Table of band gap and lattice parameter c, crystals of space group C2 that contain selenium

Calculations with HSE06 in the unnamed plane-wave code were carried out for 15 crystals of space group C2 that contain selenium. The table gives the resulting band gap and lattice parameter c. The mean atomic mass is not a product of the calculations. It is fixed by the chemical formula.

\begin{tabular}{lrrr}
\hline
crystal & band gap (eV) & mean atomic mass (u) & c (Å) \\
\hline
Li2Al2SeS3 & 4.358 & 30.37 & 5.67 \\
Li2Ga2SeS3 & 3.885 & 41.06 & 5.68 \\
Li2Al2TeSe3 & 3.526 & 54.04 & 6.06 \\
Li2Ga2Se3S & 3.368 & 52.79 & 5.76 \\
Li2Al2Te3Se & 3.160 & 66.20 & 6.20 \\
Al2Au2SeS3 & 2.486 & 77.88 & 5.73 \\
Al2Ag2Se3S & 2.485 & 67.33 & 5.91 \\
GaAg2BSe2S2 & 2.311 & 64.79 & 5.63 \\
AlGaCu2Se2S2 & 2.182 & 55.73 & 5.47 \\
ZnCu2SiSe2S2 & 2.048 & 55.33 & 5.40 \\
ZnAg2SiSe2S2 & 1.844 & 66.41 & 5.44 \\
Ga4Cu2P2SeS3 & 1.483 & 53.59 & 5.40 \\
Ga2Ag2TeSe3 & 1.315 & 89.96 & 6.18 \\
In2Cu2Se3S & 0.955 & 78.21 & 5.76 \\
In2Ag2TeSe3 & 0.940 & 101.24 & 6.29 \\
\hline
\end{tabular}

In most cases, a crystal with a higher mean atomic mass has a smaller band gap. Al2Au2SeS3 and Ga4Cu2P2SeS3 run against this tendency. Al2Au2SeS3 has the higher mean atomic mass of the two (77.88 u against 53.59 u), yet its band gap is larger (2.486 eV against 1.483 eV). Another exception concerns Li2Al2Te3Se and ZnCu2SiSe2S2. Of the two, Li2Al2Te3Se has the higher mean atomic mass, 66.20 u as opposed to 55.33 u. Its band gap, however, is larger than that of ZnCu2SiSe2S2, at 3.160 eV against 2.048 eV. Li2Al2SeS3 shows the largest band gap, 4.358 eV, whereas In2Ag2TeSe3 shows the smallest, 0.940 eV. Of the crystals in the table, 5 contain lithium. Their mean band gap is 3.659 eV, while that of the other crystals is 1.805 eV.